## The ionisation energy, electron affinity and minimum direct gap of films that contain oxygen

The table lists the ionisation energy, electron affinity and minimum direct gap of 10 films that contain oxygen. All values were calculated with PBE+D3 in VASP. The crystal structures had been relaxed with PBEsol before these calculations.

| crystal | crystal structure | film | ionisation energy (eV) | electron affinity (eV) | minimum direct gap (eV) |
|---|---|---|---|---|---|
| Li2CdSiO4(100) | C2/m | 9.6 Å | 2.90 | 0.970 | 2.101 |
| Ba2PbO4(001) | I4/mmm | 19.9 Å | 4.02 | 2.570 | 1.529 |
| Al2O3(100) | C2/m | 5.7 Å | 6.98 | 2.733 | 4.286 |
| Ga2O3(0001) | R-3c | 9.0 Å | 6.89 | 3.942 | 2.988 |
| Cu2O(111) | Pn-3m | 4.9 Å | 5.17 | 4.407 | 0.812 |
| TeO2(001) | P4_32_12 | 5.6 Å | 5.92 | 4.703 | 1.398 |
| CaSb2O6(11-20) | P-31m | 7.9 Å | 7.13 | 5.409 | 1.724 |
| SiGeO4(110) | I4_1md | 6.5 Å | 8.50 | 5.545 | 2.954 |
| GeO2(100) | rutile | 4.4 Å | 8.58 | 5.920 | 2.806 |
| GeSnO4(100) | Cmmm | 6.5 Å | 8.15 | 6.951 | 1.195 |

Of all crystals in the table, GeO2(100) has the highest ionisation energy, at 8.58 eV. The lowest ionisation energy belongs to Li2CdSiO4(100), at 2.90 eV. In most cases, a larger electron affinity goes with a higher ionisation energy. The tendency fails for Cu2O(111) and Al2O3(100). Of the two, Cu2O(111) has the larger electron affinity, with 4.407 eV against 2.733 eV. But the ionisation energy of Cu2O(111) is lower: 5.17 eV against 6.98 eV. Among the crystals, 3 contain germanium. Their mean ionisation energy is 8.41 eV, against 5.57 eV for the rest.